Listed here are 8 crystals of three elements together with their bulk modulus, shear modulus, longitudinal speed of sound and transverse speed of sound. All values were obtained from PET-OMAD-S calculations carried out in UPET 0.3.1.

| crystal | structure | bulk modulus (GPa) | shear modulus (GPa) | longitudinal speed of sound (km/s) | transverse speed of sound (km/s) |
|---|---|---|---|---|---|
| HgZnTe2 | P6_3mc | 43.6 | 15 | 3.028 | 1.47 |
| MgZn3Se4 | Cc | 56.7 | 22 | 4.254 | 2.16 |
| Cu4ICl3 | P-43m | 57.5 | 12 | 3.833 | 1.54 |
| HfNbAl6 | Cmmm | 111.6 | 86 | 6.404 | 3.95 |
| Y2GaN3 | Cm | 129.3 | 39 | 5.825 | 2.70 |
| VGaC2 | Cm | 169.6 | 58 | 6.986 | 3.39 |
| WGeC2 | P3m1 | 200.7 | 68 | 5.576 | 2.70 |
| VW2Si6 | Fmmm | 202.3 | 159 | 7.083 | 4.39 |

Values of the shear modulus extend from 159 GPa in the case of VW2Si6 to 12 GPa in the case of Cu4ICl3. In most cases, a crystal with a higher transverse speed of sound than another also has the higher shear modulus of the two. Against this tendency, the shear modulus of Cu4ICl3 is lower than that of HgZnTe2, 12 GPa as opposed to 15 GPa, even though Cu4ICl3 has the higher transverse speed of sound of the two (1.54 km/s as opposed to 1.47 km/s).